The table below gives the shear modulus, minimum optical phonon frequency and Debye temperature of 9 crystals of space group R-3m that contain nitrogen. I calculated all values with SevenNet-l3i5 in SevenNet.

| crystal | shear modulus (GPa) | min. optical phonon at Γ (cm⁻¹) | elastic Debye temperature (K) |
|---|---|---|---|
| InCd2N | 14.69 | 41.22 | 175 |
| GeSnN2 | 57.52 | −107.93 | 409 |
| Y4AlN5 | 75.97 | 80.25 | 517 |
| Zr3Hf2CN4 | 129.58 | 80.36 | 532 |
| Y2ScInN4 | 95.41 | 93.35 | 552 |
| MgGeN2 | 87.51 | 161.37 | 631 |
| HfTi4N5 | 134.99 | 96.27 | 663 |
| SiGe5N8 | 151.57 | 126.77 | 771 |
| Al4InN5 | 129.55 | 101.31 | 786 |

SiGe5N8 has the highest shear modulus in the table, at 151.57 GPa, while InCd2N has the lowest, at 14.69 GPa. The table shows a general trend of higher shear moduli in crystals with higher Debye temperatures. The tendency does not hold for MgGeN2 and Zr3Hf2CN4. The Debye temperature is 631 K for MgGeN2 and 532 K for Zr3Hf2CN4, so it is higher for MgGeN2, whereas the shear modulus of MgGeN2 (87.51 GPa) is lower than that of Zr3Hf2CN4 (129.58 GPa). Another case I found runs against the trend as well. For Al4InN5 the Debye temperature is 786 K and for HfTi4N5 it is 663 K, so Al4InN5 has the higher Debye temperature. Even so, the shear modulus of Al4InN5, 129.55 GPa, is lower than that of HfTi4N5, 134.99 GPa. The phonon frequencies are tabulated below. By the usual convention, a negative value marks an imaginary frequency, which indicates that the structure is not stable in this arrangement.